### Table of elastic constant C13, mean nearest-neighbour distance and elastic constant C44 for crystals of space group R-3m that contain tellurium

Below are the elastic constant C13, mean nearest-neighbour distance and elastic constant C44 of 13 crystals of space group R-3m that contain tellurium. They were calculated with PBEsol. The program was VASP.

```
crystal   C13 (GPa)  mean nearest-neighbour distance (Å)  C44 (GPa)
Cd2TeS        52.36                                2.808         32
AgSbTe2       52.05                                2.965         30
ScAuTe2       43.08                                2.635          3
Ge3SnTe4      39.11                                2.981         62
Mg2TeSe       33.18                                2.811         39
CaPbTe2       33.07                                3.180         37
InSbTe2       32.31                                3.115         43
BaSnTe2       31.68                                3.274         35
Bi4Te3        30.17                                3.095         35
TlBiTe2       26.09                                3.188         33
KScTe2        20.43                                3.058         22
CsYTe2        19.84                                3.244         21
RbYTe2        19.24                                3.204         20
```

Where the elastic constant C13 is higher, the mean nearest-neighbour distance is usually smaller. CaPbTe2 and KScTe2 go against this tendency. The elastic constant C13 of CaPbTe2 is higher, at 33.07 GPa against 20.43 GPa. Yet its mean nearest-neighbour distance is larger, at 3.180 Å against 3.058 Å. The largest mean nearest-neighbour distance belongs to BaSnTe2. The smallest mean nearest-neighbour distance belongs to ScAuTe2.